### Films that contain cadmium: calculated surface energy, band gap and mean nearest-neighbour distance

Using CP2K at the PBE+D3(BJ) level, the surface energy, band gap and mean nearest-neighbour distance were computed for 8 films that contain cadmium, and the table below reports them.

```
crystal          crystal structure    film  surface energy (J/m²)  band gap (eV)  mean nearest-neighbour distance (Å)
CdS(10-10)                wurtzite  10.7 Å                   0.51           1.48                                2.503
CaCd2P2(11-20)               P-3m1   4.3 Å                   0.95           1.11                                2.662
CdSnS2(110)                 P4/mmm   5.6 Å                   0.43           0.00                                2.635
CdSe(10-10)               wurtzite  11.2 Å                   0.41           1.20                                2.622
ZnCdSeS(11-20)                 R3m   4.1 Å                   0.46           2.23                                2.362
ZnCdTe2(110)                 I-42d   8.9 Å                   0.39           1.72                                2.672
CaCdAsBr(11-20)              P-6m2   9.6 Å                   0.19           1.48                                2.733
CdSiAs2(11-20)                 R3m   8.2 Å                   0.40           0.34                                2.401
```

Sorting the table by surface energy does not bring the band gap into any recognisable order.